This table covers surface energy and mean nearest-neighbour distance for 13 films with (11-20) faces. The numbers come from calculations. They were run in UPET 0.3.1 with PET-MAD-S 1.6.

| crystal | crystal structure | film | surface energy (J/m²) | mean nearest-neighbour distance (Å) |
|---|---|---|---|---|
| SnPb2Se2S(11-20) | P3m1 | 8.6 Å | 0.218 | 2.743 |
| Cd2AsCl(11-20) | P3m1 | 6.8 Å | 0.256 | 2.554 |
| Pb5Te2Se2S(11-20) | R3m | 8.8 Å | 0.262 | 2.865 |
| GaInSbAs(11-20) | P3m1 | 6.4 Å | 0.409 | 2.558 |
| Al2In3Sb3As2(11-20) | R3m | 4.4 Å | 0.443 | 2.588 |
| HgSnPN(11-20) | P3m1 | 3.9 Å | 0.460 | 2.103 |
| Pb3TeSeS(11-20) | P3m1 | 6.6 Å | 0.483 | 2.780 |
| BaSrF4(11-20) | R-3m | 4.3 Å | 0.500 | 2.425 |
| ScAl2P3(11-20) | P-6m2 | 3.6 Å | 0.585 | 2.393 |
| In4AsP3(11-20) | P3m1 | 8.4 Å | 0.591 | 2.531 |
| CoPdSeO(11-20) | R3m | 6.3 Å | 0.847 | 1.980 |
| Sc2AlGaN4(11-20) | P3m1 | 8.3 Å | 1.594 | 1.937 |
| YScAlN3(11-20) | P3m1 | 8.0 Å | 2.302 | 2.067 |

There is an inverse trend here. Where the mean nearest-neighbour distance is larger, the surface energy is mostly lower. An exception is Pb3TeSeS(11-20) compared with Cd2AsCl(11-20). Its mean nearest-neighbour distance is larger: 2.780 Å versus 2.554 Å. Its surface energy is higher: 0.483 J/m² versus 0.256 J/m².

In4AsP3(11-20) and HgSnPN(11-20) likewise go against the tendency. The mean nearest-neighbour distance of In4AsP3(11-20) is 2.531 Å, and that of HgSnPN(11-20) is 2.103 Å. The larger mean nearest-neighbour distance belongs to In4AsP3(11-20). Even so, In4AsP3(11-20) has the higher surface energy. Its value is 0.591 J/m², compared with 0.460 J/m² for HgSnPN(11-20). Among these crystals, Pb5Te2Se2S(11-20) has the largest mean nearest-neighbour distance. Sc2AlGaN4(11-20) has the smallest one. HgSnPN(11-20) and YScAlN3(11-20) are close in mean nearest-neighbour distance, with 2.103 Å and 2.067 Å. They differ clearly in surface energy. The values are 0.460 J/m² and 2.302 J/m².